# Crystals that contain selenium: band gap, density of states near the Fermi level and minimum optical phonon frequency

The table below gives the band gap, density of states near the Fermi level and minimum optical phonon frequency of 17 crystals that contain selenium, calculated with PBE+D3(BJ) in VASP.

| crystal | structure | band gap (eV) | DOS within 0.2 eV of the Fermi level (states/eV per atom) | min. optical phonon at Γ (cm⁻¹) |
|---|---|---|---|---|
| YNbSe4 | P-6m2 | 0.000 | 1.139 | 13 |
| TiSnSe2S2 | P2/m | 0.000 | 0.253 | 54 |
| GaSbTeSe2 | R3m | 0.000 | 0.160 | 40 |
| SiSe2 | rutile | 0.000 | 0.216 | -87 |
| NbTeSe | P6_3mc | 0.000 | 1.000 | 20 |
| GeSe2 | CdI2 type | 0.000 | 0.286 | 113 |
| HfPt2Se6 | P-3m1 | 0.000 | 0.130 | 26 |
| ScNbSe4 | P-6m2 | 0.000 | 1.040 | 17 |
| Nb2SeS3 | P3m1 | 0.000 | 0.882 | 21 |
| ZrSnSe4 | C2/m | 0.000 | 0.247 | 31 |
| NbSe2 | CdI2 type | 0.000 | 0.545 | 151 |
| HfPtSe4 | P-3m1 | 0.000 | 0.132 | 29 |
| NbPtSe2S2 | P2/m | 0.000 | 0.648 | -143 |
| In2Se3 | R-3m | 0.000 | 0.102 | -56 |
| TaMoSe2S2 | P-6m2 | 0.000 | 0.447 | 24 |
| GeSeS | P2/m | 0.000 | 0.129 | 80 |
| AlGaTeSe2 | R3m | 0.000 | 0.252 | -57 |

At 151 cm⁻¹, the minimum optical phonon frequency of NbSe2 is the highest in the table. The minimum optical phonon frequency of NbPtSe2S2, at -143 cm⁻¹, is the lowest. Judged from this table, minimum optical phonon frequency and density of states near the Fermi level are not related in any obvious manner. In the table of phonon frequencies, negative values denote imaginary frequencies, which indicate that the structure is not stable in this form. These results say nothing about whether each crystal can be synthesised, and some of the structures exist only in theory.